This table contains the mean nearest-neighbour distance, work function and surface energy of 8 films with (010) faces. All values were obtained from calculations with PBE in SIESTA.

| crystal | crystal structure | film | mean nearest-neighbour distance (Å) | work function (eV) | surface energy (J/m²) |
|---|---|---|---|---|---|
| LiTaO3(010) | Cmcm | 11.3 Å | 1.8903 | 5.201 | 3.05 |
| Ni2SiGe(010) | P2_1/m | 3.4 Å | 2.2596 | 4.425 | 1.50 |
| NiSi(010) | Pnma | 8.5 Å | 2.2814 | 4.646 | 1.99 |
| Pt3Ge(010) | C2/m | 3.9 Å | 2.4449 | 4.974 | 1.91 |
| RuAs4(010) | P2_1/c | 7.6 Å | 2.4623 | 4.587 | 1.10 |
| NbMo2(010) | Fmmm | 4.5 Å | 2.6109 | 4.132 | 2.67 |
| Li2Au3Sn(010) | C2/m | 6.3 Å | 2.7811 | 3.715 | 0.80 |
| Ca3Au(010) | Pnma | 9.7 Å | 3.0492 | 1.392 | 0.73 |

The highest surface energy in the table belongs to LiTaO3(010), at 3.05 J/m², while the lowest is that of Ca3Au(010), at 0.73 J/m². Crystals with a higher surface energy tend to have a larger work function as well, although the relation is not strict. Compared with Pt3Ge(010), NbMo2(010) has the higher surface energy (2.67 J/m² against 1.91 J/m²) and nevertheless the smaller work function (4.132 eV against 4.974 eV), contrary to the tendency.